For 8 single layers, band gap and electron affinity were computed at the r2SCAN+D3(BJ) level using VASP and are summarized in the table.

```
crystal  band gap (eV)  electron affinity (eV)
BSb                0.4                   4.207
MnS2               0.8                   5.303
BAs                1.0                   4.103
BP                 1.1                   4.153
AgNO2              1.3                   5.225
Cu2WS4             1.8                   4.077
Au2SO4             2.1                   3.908
CaH2O2             4.5                   0.752
```

Among the listed crystals, electron affinity is largest for MnS2 (5.303 eV) and smallest for CaH2O2 (0.752 eV). The data show a general trend of band gap falling with increasing electron affinity. AgNO2 deviates from this trend: its electron affinity (5.225 eV) exceeds that of BAs (4.103 eV), yet its band gap (1.3 eV) is larger than that of BAs (1.0 eV).